# Films with (110) faces, calculated surface energy and mean nearest-neighbour distance

The table lists surface energy and mean nearest-neighbour distance for 9 films with (110) faces, calculated with PET-OMAD-S in UPET 0.3.1.

\begin{tabular}{lrrrr}
\hline
crystal & crystal structure & film & surface energy (J/m²) & mean nearest-neighbour distance (Å) \\
\hline
PtRh(110) & P4/mmm & 11.6 Å & 2.389 & 2.671 \\
CdSnAs2(110) & I-42d & 4.3 Å & 0.465 & 2.569 \\
Rh(110) & fcc & 10.7 Å & 2.641 & 2.591 \\
RhRe(110) & P4/mmm & 7.6 Å & 2.990 & 2.537 \\
InCuSe2(110) & I-42d & 4.1 Å & 0.342 & 2.413 \\
Li3ICl2(110) & I4/mmm & 13.7 Å & 0.032 & 2.506 \\
CdTe(110) & zinc blende & 6.9 Å & 0.277 & 2.771 \\
ScRu(110) & CsCl type & 13.4 Å & 2.016 & 2.705 \\
TiC(110) & zinc blende & 8.3 Å & 1.955 & 1.989 \\
\hline
\end{tabular}

The surface energy is highest for RhRe(110), at 2.990 J/m², and lowest for Li3ICl2(110), at 0.032 J/m². In this table, surface energy and mean nearest-neighbour distance show no clear relation. Averaged over the 3 crystals that contain rhodium, the surface energy is 2.673 J/m². Over the remaining crystals it is 0.848 J/m².